### Crystals of space group Cm and their longitudinal speed of sound, Young's modulus and Poisson's ratio

Below are the longitudinal speed of sound, Young's modulus and Poisson's ratio of 15 crystals of space group Cm. All values come from PET-OMat-S calculations run in UPET 0.3.1.

| crystal | longitudinal speed of sound (km/s) | Young's modulus (GPa) | Poisson's ratio |
|---|---|---|---|
| Ni2PdPt2 | 4.45 | 183.85 | 0.349 |
| Zr3Hf2TiN4 | 5.55 | 183.77 | 0.327 |
| Ni3Sn2BiSb | 3.89 | 97.36 | 0.322 |
| NbW2CN2 | 6.34 | 350.64 | 0.314 |
| AlIn4Sb5 | 3.56 | 49.39 | 0.294 |
| BaSr3Pb4 | 2.60 | 33.97 | 0.289 |
| Si6GeSn2C3 | 6.08 | 117.79 | 0.276 |
| In4SbAsP2 | 4.01 | 63.89 | 0.275 |
| GaIn5As6 | 4.02 | 67.89 | 0.273 |
| Ta3Nb3C2N4 | 6.87 | 403.83 | 0.263 |
| ScAlInBP4 | 5.90 | 100.93 | 0.260 |
| TiReSnTe6 | 2.37 | 30.21 | 0.246 |
| Mg6Te4SeS | 4.64 | 80.82 | 0.235 |
| CrFe10W | 5.08 | 229.66 | 0.210 |
| Si5GeSnC5 | 8.57 | 276.48 | 0.204 |

The highest Young's modulus in the table belongs to Ta3Nb3C2N4, at 403.83 GPa, and the lowest to TiReSnTe6, at 30.21 GPa. With some exceptions, the crystals whose Young's modulus is higher also show a higher longitudinal speed of sound. For Ni2PdPt2 and ScAlInBP4, things go the other way: Ni2PdPt2 leads in Young's modulus with 183.85 GPa against 100.93 GPa, but its longitudinal speed of sound is lower, at 4.45 km/s compared with 5.90 km/s. Taking the 3 crystals that contain nitrogen separately, their mean Young's modulus is 312.75 GPa, and that of the others 111.02 GPa.